Calculated density and mean nearest-neighbour distance: crystals that contain selenium

In VASP 6.6.1, we ran TPSS calculations on 13 crystals that contain selenium. The table holds the resulting density and mean nearest-neighbour distance.

| crystal | density (g/cm³) | mean nearest-neighbour distance (Å) |
|---|---|---|
| Pb4Se3S (Pm-3m) | 7.90 | 3.0671 |
| SnPb3Se4 (Pm-3m) | 7.50 | 3.0800 |
| SnPbSe2 (P4/mmm) | 7.01 | 3.0585 |
| Sn2TeSe (R-3m) | 6.19 | 3.0819 |
| SnSe (rock salt) | 5.97 | 3.0177 |
| CsAuSe (Cmcm) | 5.79 | 2.8641 |
| GaIn3Se4 (I-42m) | 5.69 | 2.6953 |
| CoCu2SnSe4 (C2) | 5.59 | 2.4332 |
| AlGaIn2Se6 (P-6m2) | 5.30 | 2.5931 |
| Ge3SeS2 (I4/mmm) | 4.79 | 2.6930 |
| MgAlSe2I (P2/m) | 3.98 | 2.6119 |
| Mg4Te3Se (P-4m2) | 3.59 | 2.7393 |
| Mg2SeS (P3m1) | 2.67 | 2.4948 |

On the whole, the mean nearest-neighbour distance rises with the density: where the density is higher, the mean nearest-neighbour distance is mostly larger too. CoCu2SnSe4 and Mg4Te3Se go against this tendency. The density is 5.59 g/cm³ for CoCu2SnSe4 and 3.59 g/cm³ for Mg4Te3Se, so it is higher for CoCu2SnSe4, but the mean nearest-neighbour distance of CoCu2SnSe4 is smaller: 2.4332 Å compared with 2.7393 Å. The largest mean nearest-neighbour distance in the table belongs to Sn2TeSe and the smallest mean nearest-neighbour distance to CoCu2SnSe4.